Calculations with HSE06 in the unnamed code were carried out for 15 crystals of space group P4/mmm, and the resulting Debye temperature, maximum zone-centre phonon frequency without LO shift and elastic constant C12 are collected in the table.

```
crystal   elastic Debye temperature (K)  max. phonon at Γ, no LO shift (cm⁻¹)  C12 (GPa)
AlCu2Mo                             465                                301.74        112
Y3Zn2Cu                             288                                154.09         47
Ca2Ti2O5                            619                                560.44        167
In2Co                               303                                228.53         43
La2CdCu                             188                                109.70         41
GaRh5P                              422                                355.89        186
Ti2AlMo                             430                                321.38        110
TiAlPt2                             353                                364.08        128
Rh2WMo                              481                                229.04         94
InAuPd2                             271                                178.58        110
TiAl5Ir                             472                                369.79         56
GaNi5P                              513                                404.32        163
La2CuPd                             175                                116.90         45
CuPd2Sn                             289                                197.65        117
NbRhIr2                             488                                220.17        211
```

Where a crystal has a higher maximum zone-centre phonon frequency without LO shift than another, its Debye temperature is in most cases higher as well. An exception is found for TiAlPt2 and NbRhIr2: TiAlPt2 has the higher maximum zone-centre phonon frequency without LO shift of the two (364.08 cm⁻¹ against 220.17 cm⁻¹), yet its Debye temperature is lower (353 K against 488 K). Likewise, for GaRh5P and Rh2WMo the maximum zone-centre phonon frequency without LO shift is higher for GaRh5P (355.89 cm⁻¹ against 229.04 cm⁻¹), while the Debye temperature of GaRh5P is lower (422 K against 481 K). A mean Debye temperature of 245 K is obtained for the 3 crystals that contain palladium, compared with 418 K for the others.